For this exercise we computed the maximum zone-centre phonon frequency without LO shift, lattice parameter a and phonon-limited resistivity at 300 K of 12 crystals with the cubic Laves structure with PBEsol, using the unnamed plane-wave code, and collected the results in the following table. The column with the mean atomic mass is derived from the formula and does not come from the calculations.

<table>
<tr><th>crystal</th><th>max. phonon at Γ, no LO shift (cm⁻¹)</th><th>mean atomic mass (u)</th><th>a (Å)</th><th>resistivity from phonons at 300 K (μΩ cm)</th></tr>
<tr><td>Cu2Ag</td><td>340.73</td><td>78.3</td><td>6.827</td><td>4.22</td></tr>
<tr><td>NaAg2</td><td>221.63</td><td>79.6</td><td>7.851</td><td>5.20</td></tr>
<tr><td>Cu2Au</td><td>345.92</td><td>108.0</td><td>6.819</td><td>7.26</td></tr>
<tr><td>HfW2</td><td>273.67</td><td>182.1</td><td>7.542</td><td>11.05</td></tr>
<tr><td>HfMo2</td><td>344.03</td><td>123.5</td><td>7.492</td><td>12.13</td></tr>
<tr><td>V2W</td><td>458.77</td><td>95.2</td><td>6.922</td><td>16.07</td></tr>
<tr><td>SrAl2</td><td>303.86</td><td>47.2</td><td>8.191</td><td>17.57</td></tr>
<tr><td>TaZn2</td><td>342.78</td><td>103.9</td><td>7.005</td><td>19.30</td></tr>
<tr><td>ScAl2</td><td>474.33</td><td>33.0</td><td>7.527</td><td>19.39</td></tr>
<tr><td>LaPt2</td><td>208.01</td><td>176.4</td><td>7.748</td><td>27.74</td></tr>
<tr><td>YIr2</td><td>225.13</td><td>157.8</td><td>7.493</td><td>73.45</td></tr>
<tr><td>TaV2</td><td>371.87</td><td>94.3</td><td>7.050</td><td>86.77</td></tr>
</table>

Knowing the phonon-limited resistivity at 300 K of a crystal here tells you little about its lattice parameter a, since the two show no clear connection.